For 12 crystals that contain hafnium, the table gives the minimum direct gaps, as calculated with LDA in Quantum ESPRESSO. Before these calculations, the structures had been relaxed with PBEsol. The column of mean atomic mass is derived from the formula alone.

```
crystal             mean atomic mass (u)  minimum direct gap (eV)
HfSi2GeO8 (Pm)                        36                     1.96
HfSiO4 (P-4m2)                        45                     2.33
Hf2SiGeO8 (Cmm2)                      49                     2.70
ZrHfO4 (R-3m)                         56                     3.62
ZrHf2SnO8 (C2/m)                      58                     2.40
HfZnN2 (I4_1/amd)                     68                     1.74
KHf2BiO6 (P4/mmm)                     70                     2.70
HfO2 (Pca2_1)                         70                     4.53
HfTiPb2O6 (Amm2)                      74                     2.25
HfTiPb2O6 (Pmm2)                      74                     2.33
Zr2HfPb3O9 (P3m1)                     75                     2.98
ZrHfPb2O6 (P4/mmm)                    78                     2.35
```

HfO2 has the largest minimum direct gap in the table, 4.53 eV, and HfZnN2 the smallest, 1.74 eV. There is no clear relation between the mean atomic mass and the minimum direct gap of these crystals.